Outward shift of the neighbours and maximum shift of a host atom of point defects in crystals that contain gallium

We consider 7 point defects in crystals that contain gallium. Their outward shift of the neighbours and maximum shift of a host atom were calculated with the chgnet package at the CHGNet 0.3.0 level and are listed below.

| crystal | crystal structure | defect | mean outward shift of neighbours (Å) | max. shift of a host atom (Å) |
|---|---|---|---|---|
| Al4GaAsP4 | R3m | Al vacancy (site 3 of 4), cell of 69 atoms | 0.04 | 0.091 |
| Al7GaP8 | R3m | P vacancy (site 8 of 8), cell of 47 atoms | -0.09 | 0.159 |
| AlGa3O6 | Cm | O vacancy (site 1 of 6), cell of 29 atoms | -0.08 | 0.220 |
| Ga2O3 | Ia-3 | Ga vacancy (site 2 of 2), cell of 39 atoms | 0.20 | 0.222 |
| AlGaIn2O6 | R3 | In vacancy (site 2 of 2), cell of 39 atoms | 0.12 | 0.242 |
| GaInN2 | P3m1 | N vacancy (next to 1 Ga and 3 In), cell of 31 atoms | 0.10 | 0.252 |
| Al3Ga2Sb3P2 | R3m | Ga vacancy (site 1 of 2), cell of 39 atoms | -0.18 | 0.258 |

The Ga vacancy in Ga2O3 shows the largest outward shift of the neighbours in the table (0.20 Å), while the smallest belongs to the Ga vacancy in Al3Ga2Sb3P2 (-0.18 Å). In this table, the maximum shift of a host atom and the outward shift of the neighbours show no clear relation. Although the maximum shift of a host atom is almost equal for the O vacancy in AlGa3O6 (0.220 Å) and the Ga vacancy in Ga2O3 (0.222 Å), the outward shift of the neighbours differs markedly, at -0.08 Å against 0.20 Å.